Computed volume per atom, Fermi velocity and density across crystals of space group P-6m2

For 7 crystals of space group P-6m2 I computed the volume per atom, Fermi velocity and density with PBE in CP2K, and the results are collected in the table below.

\begin{tabular}{lrrr}
\hline
crystal & volume per atom (Å³) & mean Fermi velocity (×10⁵ m/s) & density (g/cm³) \\
\hline
TiTaN2 & 10.15 & 2.504 & 10.5 \\
TiPbN2 & 15.82 & 3.055 & 7.4 \\
TaCrC2 & 11.63 & 3.438 & 9.2 \\
GaIr2Pb & 19.69 & 3.523 & 13.9 \\
Nb2SeS & 16.94 & 4.495 & 7.3 \\
TaPbSe2 & 24.96 & 4.940 & 9.1 \\
SrInP & 27.82 & 5.476 & 4.6 \\
\hline
\end{tabular}

The volume per atom spans from 10.15 Å³ for TiTaN2 up to 27.82 Å³ for SrInP. There is a general tendency for the Fermi velocity to be higher where the volume per atom is larger, with some exceptions. This does not hold for TiPbN2 and TaCrC2: the volume per atom of TiPbN2 is larger (15.82 Å³ compared with 11.63 Å³), but its Fermi velocity is lower, 3.055 ×10⁵ m/s against 3.438 ×10⁵ m/s. With PBE, volumes usually come out slightly larger than measured, so the densities are slightly too low.